The minimum direct gap and ionisation energy of films with (11-20) faces from calculations

For 10 films with (11-20) faces, we compute the minimum direct gap and ionisation energy with revPBE, using VASP 6.6.1, and collect the results in the table below. The crystal structures come from an earlier relaxation with PBEsol.

| crystal | crystal structure | film | minimum direct gap (eV) | ionisation energy (eV) |
|---|---|---|---|---|
| ScAlN2(11-20) | P3m1 | 6.7 Å | 2.275 | 4.24 |
| GaAlAs2(11-20) | R3m | 8.0 Å | 1.522 | 5.09 |
| Si2GeSn(11-20) | R3m | 6.1 Å, H-capped | 1.472 | 4.69 |
| Al2AsP(11-20) | R3m | 9.9 Å | 1.287 | 5.41 |
| CdHgTeS(11-20) | R3m | 8.7 Å | 1.218 | 5.23 |
| Si2GeC(11-20) | R3m | 3.5 Å | 1.067 | 4.95 |
| ZrSiC2(11-20) | R3m | 9.9 Å | 0.921 | 3.46 |
| GeSn2Te2Se(11-20) | P3m1 | 8.5 Å | 0.710 | 4.44 |
| GeSn2C(11-20) | R3m | 3.9 Å | 0.646 | 4.45 |
| AsP(11-20) | – | 9 Å, As at the surface | 0.195 | 4.83 |

The ionisation energy does not follow the minimum direct gap in any clear way here. The 3 crystals that contain aluminium have a mean minimum direct gap of 1.695 eV, while the others average 0.890 eV.